## Crystals that contain antimony: calculated density, effective electron mass and minimum optical phonon frequency

Calculations with PBE+D3(BJ) in CP2K supplied the density, effective electron mass and minimum optical phonon frequency shown here for 6 crystals that contain antimony. Only the formula is needed for the mean atomic mass, so it is not a result of the calculations.

```
crystal          density (g/cm³)  electron mass (mₑ)  min. optical phonon at Γ (cm⁻¹)  mean atomic mass (u)
Al4Sb3As (Amm2)             4.12                 0.1                            49.93                  68.5
Al4Sb2AsP (Cm)              3.76                 0.1                            55.99                  57.2
Al4SbAs3 (Pmm2)             3.88                 0.2                            66.54                  56.8
TlSbO2 (P4mm)               7.80                 0.3                            79.13                  89.5
LiSbO2 (R-3m)               5.25                 0.4                          -160.39                  40.2
CuSbCl4 (P2/m)              3.67                 0.8                           -71.59                  54.5
```

Sorting by mean atomic mass shows a tendency: the higher the mean atomic mass, the higher the minimum optical phonon frequency, with some departures. For Al4Sb3As (mean atomic mass 68.5 u, minimum optical phonon frequency 49.93 cm⁻¹) and Al4SbAs3 (mean atomic mass 56.8 u, minimum optical phonon frequency 66.54 cm⁻¹), the tendency fails: the higher mean atomic mass belongs to Al4Sb3As, yet its minimum optical phonon frequency is lower. Phonon frequencies below zero in the table are imaginary frequencies. Their presence means the structure cannot be stable as it stands.